The table lists 17 point defects in crystals that contain aluminium together with their maximum shift of a host atom and defect formation energy. All values were calculated with MACE-MPA-0+D3(BJ) in MACE.

\begin{tabular}{lrrrr}
\hline
crystal & crystal structure & defect & max. shift of a host atom (Å) & defect formation energy (eV) \\
\hline
Al3Ga2InAs6 & Cm & O interstitial, cell of 25 atoms & 0.553 & -1.71 \\
Al2TeSe & – & Se-on-Te antisite, sheet, cell of 36 atoms & 0.089 & -0.93 \\
AlIn3SbP3 & R3m & Sb vacancy, cell of 31 atoms & 0.653 & 0.22 \\
Al2Ru & I4/mmm & Ru vacancy, cell of 26 atoms & 0.072 & 0.93 \\
AlInCu2O4 & P-3m1 & Cu vacancy, cell of 31 atoms & 0.060 & 0.99 \\
Al2In2SbAs3 & R3m & Al-on-Sb antisite, cell of 32 atoms & 0.230 & 1.06 \\
GaAlAs2 & P-4m2 & Cu interstitial, cell of 33 atoms & 0.101 & 1.20 \\
AlIn6As5P2 & Cm & As vacancy (site 4 of 5), cell of 27 atoms & 0.650 & 1.81 \\
Al2GaAs3 & I-4m2 & Ga interstitial, cell of 31 atoms & 0.150 & 1.88 \\
AlGaIn6N8 & P3m1 & N vacancy (site 3 of 4), cell of 31 atoms & 0.221 & 2.13 \\
GaAlP2 & P-4m2 & P-on-Al antisite, cell of 32 atoms & 0.115 & 2.54 \\
Al2Se2BrCl & Pmm2 & Al vacancy (next to 2 Cl and 4 Se), −1.2\% biaxial strain in the (001) plane, cell of 23 atoms & 0.791 & 3.03 \\
AlB2PN2 & Cm & N vacancy (next to 2 B), cell of 35 atoms & 0.464 & 3.11 \\
AlN & wurtzite & N interstitial, cell of 49 atoms & 0.631 & 3.72 \\
AlGa2N3 & P3m1 & Ga vacancy (site 1 of 2), cell of 23 atoms & 0.176 & 7.49 \\
Mg2Al3GaO8 & Cm & Mg vacancy (site 2 of 2), cell of 27 atoms & 0.135 & 7.86 \\
LuAl3O6 & Cm & O vacancy (site 3 of 6), cell of 29 atoms & 0.258 & 7.88 \\
\hline
\end{tabular}

The maximum shift of a host atom ranges from 0.060 Å for the Cu vacancy in AlInCu2O4 to 0.791 Å for the Al vacancy in Al2Se2BrCl. So the Al vacancy in Al2Se2BrCl has the largest value, and the Cu vacancy in AlInCu2O4 has the smallest. We look for a trend between the defect formation energy and the maximum shift of a host atom. This table shows none.